### Crystals of space group Imm2 that contain rhodium: formation energy, lattice parameter a and density

Calculations with PBEsol in the unnamed plane-wave code give the formation energy, lattice parameter a and density of 8 crystals of space group Imm2 that contain rhodium, collected in the table below. Of all the numbers in the table, only the mean atomic mass is fixed by the formula instead of calculated.

```
crystal	formation energy (eV/atom)	a (Å)	density (g/cm³)	mean atomic mass (u)
Pd3Rh5W	-0.098	3.814	13.4	113.1
CrPd3Rh5	0.002	3.765	12.0	98.4
PdRh7Mo	-0.117	3.801	12.4	102.5
Na2LiLu3Rh3Sb3	-0.641	4.671	9.6	104.3
V2CrRh5	-0.302	5.331	10.6	83.6
Pd3Rh5Mo	-0.083	3.808	12.3	103.3
NaLi2Lu3Rh3Sb3	-0.739	4.627	9.7	103.0
TaPd3Rh5	-0.228	3.831	13.2	112.8
```

By and large, the higher the formation energy, the smaller the lattice parameter a. Not every pair fits. With a formation energy of −0.302 eV/atom, V2CrRh5 is ahead of NaLi2Lu3Rh3Sb3 at −0.739 eV/atom, but its lattice parameter a of 5.331 Å is larger than the 4.627 Å of NaLi2Lu3Rh3Sb3. V2CrRh5 tops the list for lattice parameter a with 5.331 Å, while CrPd3Rh5 comes last with 3.765 Å.